The defect formation energy and density of states near the Fermi level shown for the following 15 point defects in crystals that contain tantalum were obtained by calculation, with PBE as the method and Quantum ESPRESSO as the code.

| crystal | crystal structure | defect | defect formation energy (eV) | DOS within 0.4 eV of the Fermi level (states/eV per atom) |
|---|---|---|---|---|
| ScTaC2 | R-3m | Ta-on-Sc antisite, cell of 28 atoms | -0.36 | 0.18 |
| TaNbN2 | P-3m1 | Ta vacancy, +1.2% biaxial strain in the (0001) plane, cell of 31 atoms | 1.26 | 0.25 |
| ZrTaC2 | R-3m | Ta vacancy, cell of 27 atoms | 6.37 | 0.25 |
| TaWCN | Pmm2 | W vacancy, cell of 31 atoms | 3.78 | 0.27 |
| TaMoN2 | Pmm2 | Mo vacancy, cell of 31 atoms | -0.47 | 0.27 |
| TiTa3C4 | Pm-3m | Ti vacancy, cell of 31 atoms | 4.92 | 0.27 |
| HfTa3C4 | R-3m | Hf vacancy, cell of 31 atoms | 5.91 | 0.28 |
| Hf3TaNb2C6 | P-3m1 | O interstitial, cell of 37 atoms | 1.33 | 0.29 |
| Ta5MoN6 | P-31m | Ta vacancy (site 1 of 3), cell of 35 atoms | 1.68 | 0.31 |
| Zr2TaNbN4 | P-6m2 | Ta-on-Nb antisite, cell of 32 atoms | 0.03 | 0.38 |
| TaMoN | P4/nmm | N vacancy, cell of 23 atoms | 2.83 | 0.40 |
| TaVC2 | P4/mmm | C vacancy (next to 4 Ta and 2 V), cell of 31 atoms | 0.54 | 0.55 |
| TiTaSi2 | Cmmm | Ta vacancy, cell of 31 atoms | 1.64 | 0.59 |
| Ti3TaSi2Ge2 | Pmmm | Ta vacancy, cell of 31 atoms | 1.00 | 0.65 |
| Ta7Nb | Im-3m | Nb vacancy, cell of 31 atoms | 3.01 | 1.24 |

The density of states near the Fermi level does not follow the defect formation energy in any clear way across this set. The density of states near the Fermi level ranges from 0.18 states/eV per atom for the Ta-on-Sc antisite in ScTaC2 to 1.24 states/eV per atom for the Nb vacancy in Ta7Nb.

All defects are taken as neutral. Their energies refer to atoms exchanged with the pure elements.